For 13 crystals of space group R-3c, the table gives mean nearest-neighbour distance and density. The values come from SevenNet-0 calculations that I run in SevenNet. The column with the mean atomic mass needs no calculation beyond the formula.

\begin{tabular}{lrrr}
\hline
crystal & mean atomic mass (u) & mean nearest-neighbour distance (Å) & density (g/cm³) \\
\hline
Ag2Br3 & 91 & 2.76 & 5.56 \\
Rb3AuO2 & 81 & 2.48 & 5.06 \\
LuInO3 & 68 & 2.09 & 8.01 \\
Rb3AgO2 & 66 & 2.46 & 4.15 \\
BaSnO3 & 61 & 2.27 & 6.88 \\
LaInO3 & 60 & 2.21 & 6.91 \\
Rb3CuO2 & 59 & 2.36 & 3.98 \\
LaYO3 & 55 & 2.28 & 5.78 \\
DyAlO3 & 47 & 1.98 & 7.62 \\
InBO3 & 35 & 1.55 & 5.29 \\
LiAsO3 & 26 & 1.78 & 3.68 \\
VBO3 & 22 & 1.52 & 3.87 \\
MgCO3 & 17 & 1.46 & 2.90 \\
\hline
\end{tabular}

As a rule, though not a strict one, a crystal with a higher mean atomic mass also has a larger mean nearest-neighbour distance. Compare LuInO3 with Rb3CuO2. The mean atomic mass is 68 u for LuInO3 and 59 u for Rb3CuO2. The mean nearest-neighbour distance is 2.09 Å and 2.36 Å. So LuInO3 has the higher mean atomic mass and yet the smaller mean nearest-neighbour distance. Take Rb3CuO2 2.36 Å, Rb3AgO2 2.46 Å, Rb3AuO2 2.48 Å: one element moves down its group, and each step raises the mean nearest-neighbour distance.